### Work function and density of states near the Fermi level of films that contain germanium from calculation

The following table reports calculated work function and density of states near the Fermi level for 11 films that contain germanium, obtained with optB88-vdW in CP2K. All calculations were performed on structures that had previously been relaxed with PBEsol.

```
crystal        crystal structure                    film  work function (eV)  DOS within 0.2 eV of the Fermi level (states/eV per atom)
Pt2SiGe(010)              P2_1/m                   3.6 Å                5.03                                                      0.586
RhGe(100)                   Pnma                   8.5 Å                4.82                                                      0.650
Pt2Ge3(001)                 Pnma                   9.3 Å                4.79                                                      0.338
HfGe2(100)                     –  8 Å, Ge at the surface                4.71                                                      0.680
Hf2Ge3Sn(100)                  –  8 Å, Sn at the surface                4.59                                                      0.617
Si2GeC(010)                   Cm                   5.2 Å                4.57                                                      0.195
MoSiGe(110)                 I4mm                   6.9 Å                4.47                                                      0.686
Hf2Ge3Pb(100)                  –  8 Å, Pb at the surface                4.38                                                      0.571
SrNi2Ge2(101)             I4/mmm                   7.7 Å                4.38                                                      0.578
TiGe2(100)                  Fddd                   3.8 Å                4.24                                                      0.661
Ca2GeSn(010)                   –  9 Å, Ca at the surface                3.58                                                      0.658
```

Across the crystals listed, the work function gives no reliable indication of the density of states near the Fermi level. Hf2Ge3Sn(100) and Si2GeC(010) have nearly the same work function (4.59 eV and 4.57 eV) but clearly different values of the density of states near the Fermi level (0.617 states/eV per atom and 0.195 states/eV per atom). Of all entries, the work function is largest for Pt2SiGe(010), at 5.03 eV, and smallest for Ca2GeSn(010), at 3.58 eV.